Calculations with PBE in VASP 6.6.1 have now been completed for 14 crystals of three elements, and the table presents the resulting elastic constant C11 and volume per atom. The mean atomic mass listed in the table is not a result of the calculations but follows directly from the chemical formula.

| crystal | structure | mean atomic mass (u) | C11 (GPa) | volume per atom (Å³) |
|---|---|---|---|---|
| SrGa2Pd2 | I4/mmm | 88 | 85.3 | 20.8 |
| CsS2O6 | R-3m | 33 | 238.1 | 11.5 |
| Cs3HBr2 | P-6m2 | 93 | 13.2 | 45.3 |
| Al3As2N | I-4m2 | 41 | 169.8 | 18.2 |
| CaTaO3 | cubic perovskite | 54 | 394.4 | 13.0 |
| ZnCd2Te3 | P3m1 | 112 | 59.6 | 34.0 |
| Lu2PN | P4/mmm | 99 | 224.9 | 17.5 |
| CsMnF3 | cubic perovskite | 49 | 91.2 | 16.9 |
| Al2AsP | R-3m | 40 | 153.6 | 17.5 |
| Zr5CN4 | I4/mmm | 52 | 444.5 | 12.3 |
| ZrWTe8 | P422 | 130 | 73.9 | 30.7 |
| SrTiO3 | cubic perovskite | 37 | 312.8 | 12.2 |
| LiSbF4 | R-3m | 34 | 99.6 | 13.5 |
| K5Sr2P3 | I4/mmm | 46 | 36.1 | 34.4 |

In general, the larger the volume per atom, the lower the elastic constant C11, with some exceptions. The comparison of Al3As2N with CsMnF3 runs against this tendency. Although the volume per atom of Al3As2N is larger, at 18.2 Å³ compared with 16.9 Å³, its elastic constant C11 of 169.8 GPa is higher than the 91.2 GPa of CsMnF3.